For 10 selenium vacancies, we calculated the maximum shift of a host atom and defect formation energy with PBE+D3(BJ) in VASP 6.6.1, and the results are listed in the table.

```
crystal      crystal structure                                                                                defect  max. shift of a host atom (Å)  defect formation energy (eV)
NbSe2                 P6_3/mmc                                            Se vacancy (site 1 of 2), cell of 35 atoms                          0.349                         0.973
ZrSnSe4                   P2/m                                  Se vacancy (next to 1 Sn and 2 Zr), cell of 23 atoms                          0.389                         1.288
GeSnSe3S                    Pm                                            Se vacancy (site 2 of 6), cell of 23 atoms                          0.587                         1.298
TiSn2Se3S3                P3m1                                            Se vacancy (site 3 of 3), cell of 35 atoms                          0.697                         1.311
PtSn3Se8                  P2/m                                            Se vacancy (site 3 of 4), cell of 23 atoms                          0.553                         1.459
Bi4Se3                    R-3m  Se vacancy (6-fold site), +0.8% biaxial strain in the (0001) plane, cell of 27 atoms                          0.141                         1.557
Pt3TeSe5                  P3m1                                            Se vacancy (site 1 of 5), cell of 35 atoms                          0.128                         1.994
TiSeS                     P3m1                                                          Se vacancy, cell of 26 atoms                          0.269                         2.137
Mo2Se3S                  P-6m2                                            Se vacancy (site 1 of 3), cell of 35 atoms                          0.037                         2.929
ZrHf3Te2Se6                 Pm                                            Se vacancy (site 2 of 6), cell of 23 atoms                          0.117                         3.684
```

Here defect formation energy and maximum shift of a host atom tend to go in opposite directions: where the defect formation energy is higher, the maximum shift of a host atom is mostly smaller. The tendency does not hold everywhere. Take the Se vacancy in TiSn2Se3S3 and the Se vacancy in NbSe2: the Se vacancy in TiSn2Se3S3 has the higher defect formation energy, 1.311 eV against 0.973 eV, but its maximum shift of a host atom of 0.697 Å is larger than the 0.349 Å of the Se vacancy in NbSe2.

The mean defect formation energy is 1.339 eV for the 4 crystals that contain tin and 2.212 eV for all the others. The highest defect formation energy in the table belongs to the Se vacancy in ZrHf3Te2Se6, at 3.684 eV, and the lowest to the Se vacancy in NbSe2, at 0.973 eV. A similar defect formation energy does not mean a similar maximum shift of a host atom. For the Se vacancy in ZrSnSe4 the values are 1.288 eV and 0.389 Å, for the Se vacancy in TiSn2Se3S3 they are 1.311 eV and 0.697 Å.

For the defects, two conventions apply: they are neutral, and their energies are for exchange of atoms with the pure elements.